The densities of states near the Fermi level of crystals of space group P2/m, as calculated

For 7 crystals of space group P2/m, the densities of states near the Fermi level were calculated with WC, using Quantum ESPRESSO, and are collected in the following table. Before these calculations, the structures were relaxed with PBEsol. The mean atomic mass is listed for reference. It follows from the formula and is not a result of the calculations.

```
crystal    DOS within 0.2 eV of the Fermi level (states/eV per atom)  mean atomic mass (u)
Ru5Si3Ge2                                                        0.2                 73.49
Ni5Si3Ge2                                                        0.4                 52.30
W3Mo                                                             0.5                161.87
Ti5Si3Ge2                                                        0.6                 46.88
WMo5                                                             0.6                110.60
Co5Si3Ge2                                                        0.6                 52.42
FeNiPd2                                                          1.0                 81.84
```

No clear tendency is found when the mean atomic mass is compared with the density of states near the Fermi level in this set. A mean density of states near the Fermi level of 0.5 states/eV per atom is found for the 4 crystals that contain germanium, compared with 0.7 states/eV per atom for the rest. Of all crystals listed, FeNiPd2 has the highest density of states near the Fermi level, at 1.0 states/eV per atom, and Ru5Si3Ge2 the lowest, at 0.2 states/eV per atom.